The following table contains calculated values of the density of states near the Fermi level and lattice parameter a for 6 crystals of space group Imma that contain vanadium. The calculations were performed in GPAW with PBE.

```
crystal	DOS within 0.2 eV of the Fermi level (states/eV per atom)	a (Å)
TiVMn	0.61	4.847
NbVMn	1.00	4.981
HfVMn	0.66	5.035
ZrVMn	0.83	5.059
TaNbV	0.99	5.197
ZrVW	1.20	5.302
```

- A tendency is apparent: where the lattice parameter a is larger, the density of states near the Fermi level is usually higher as well.
- One exception is ZrVMn, compared with NbVMn. Although the lattice parameter a of ZrVMn is larger (5.059 Å against 4.981 Å), its density of states near the Fermi level (0.83 states/eV per atom) is lower than that of NbVMn (1.00 states/eV per atom).
- Substituting one element by its heavier group neighbours does not change the lattice parameter a monotonically (TiVMn 4.847 Å, ZrVMn 5.059 Å, HfVMn 5.035 Å).
- The largest lattice parameter a in the table belongs to ZrVW (5.302 Å). The smallest belongs to TiVMn (4.847 Å).